### Table of substitution energy, change in volume per atom and distance to the site's neighbours for point defects in crystals that contain sulfur

For 11 point defects in crystals that contain sulfur, the table gives the substitution energy, change in volume per atom and distance to the site's neighbours, all calculated in UPET 0.3.1 at the PET-OMat-S+D3(BJ) level.

| crystal | crystal structure | defect | substitution energy (eV) | change in volume (%) | mean distance to neighbours (Å) |
|---|---|---|---|---|---|
| SnSeS | P3m1 | N-doped, cell of 24 atoms | 2.73 | -3.86 | 2.191 |
| WMoSeS3 | P3m1 | Cr-doped, cell of 24 atoms | 0.77 | -1.18 | 2.321 |
| W4SeS7 | P3m1 | Fe-doped, cell of 48 atoms | 2.32 | -0.70 | 2.323 |
| WMoS4 | Pmma | Re-doped, cell of 24 atoms | 1.26 | -0.16 | 2.393 |
| MoSeS | P-6m2 | Ta-doped, cell of 24 atoms | -0.76 | 0.55 | 2.442 |
| MgCd2S3 | P6_3mc | Hg-doped, cell of 36 atoms | 1.00 | 0.16 | 2.557 |
| HfTiS4 | P-3m1 | Sn-doped, cell of 24 atoms | 2.91 | 3.09 | 2.560 |
| GaS | P6_3/mmc | Te-doped, cell of 32 atoms | 1.16 | 2.89 | 2.604 |
| Hf2SeS3 | P3m1 | As-doped, cell of 24 atoms | 2.86 | 0.19 | 2.678 |
| ZrSnSe2S2 | Pm | As-doped, cell of 24 atoms | 1.61 | -1.17 | 2.763 |
| In2SeS | P-6m2 | Sb-doped, cell of 32 atoms | 1.94 | 1.34 | 2.778 |

The highest substitution energy in the table belongs to Sn-doped HfTiS4, at 2.91 eV, and the lowest substitution energy belongs to Ta-doped MoSeS, at -0.76 eV. In this table, the distance to the site's neighbours and the substitution energy don't seem to be related in any clear way. These are neutral defects, with energies given for exchange of atoms with the pure elements.